## Crystals of space group Cccm: mean nearest-neighbour distance and lattice parameter c

Below are mean nearest-neighbour distance and lattice parameter c of 6 crystals of space group Cccm, calculated with PET-OMAD-S using UPET 0.3.1. The mean atomic mass is not a calculated result. It follows from the formula.

```
crystal   mean nearest-neighbour distance (Å)  mean atomic mass (u)    c (Å)
Sc2GeTe4                                 2.89                    96   8.1891
AgSe                                     2.55                    93   6.6290
CaGa2S4                                  2.37                    44  10.0284
YSc2InN4                                 2.25                    44   6.5301
Sc2GeS4                                  2.55                    42   7.2890
YSc2AlN4                                 2.19                    33   6.3946
```

Of all entries, Sc2GeTe4 has the largest mean nearest-neighbour distance (2.89 Å) and YSc2AlN4 the smallest (2.19 Å). On the whole, mean nearest-neighbour distance follows mean atomic mass: where the mean atomic mass is higher, the mean nearest-neighbour distance tends to be larger. Compare CaGa2S4 with Sc2GeS4. CaGa2S4 has the higher mean atomic mass, 44 u against 42 u, and still its mean nearest-neighbour distance of 2.37 Å is smaller than the 2.55 Å of Sc2GeS4.